**Calculated volumes per atom of crystals of space group Pmm2**

Calculated values of the volumes per atom are presented for 11 crystals of space group Pmm2. The calculations were carried out with LAMMPS at the EAM level. The column for mean atomic mass is taken from the formula and is not a result of the calculations.

```
crystal,mean atomic mass (u),volume per atom (Å³)
Au3Pd,174,16.454
AuPd3,129,15.351
FeCoCuAu,94,12.702
FeCoNiPt,92,11.766
Fe3Pd5,87,13.627
Fe3Ni4Pd4Pt,85,12.671
Fe2Ni6Pd3Pt,82,12.367
Co6NiPt,76,11.386
CoCu,61,11.452
TiNiCu6,61,12.525
FeCo,57,11.359
```

On the whole, the data show a positive tendency, with a higher mean atomic mass mostly found alongside a larger volume per atom. One exception is Fe3Ni4Pd4Pt relative to FeCoNiPt. The volume per atom is 12.671 Å³ for Fe3Ni4Pd4Pt and 11.766 Å³ for FeCoNiPt, but the mean atomic mass of Fe3Ni4Pd4Pt, 85 u, is lower than the 92 u of FeCoNiPt. Values of the volume per atom range from 11.359 Å³ for FeCo to 16.454 Å³ for Au3Pd.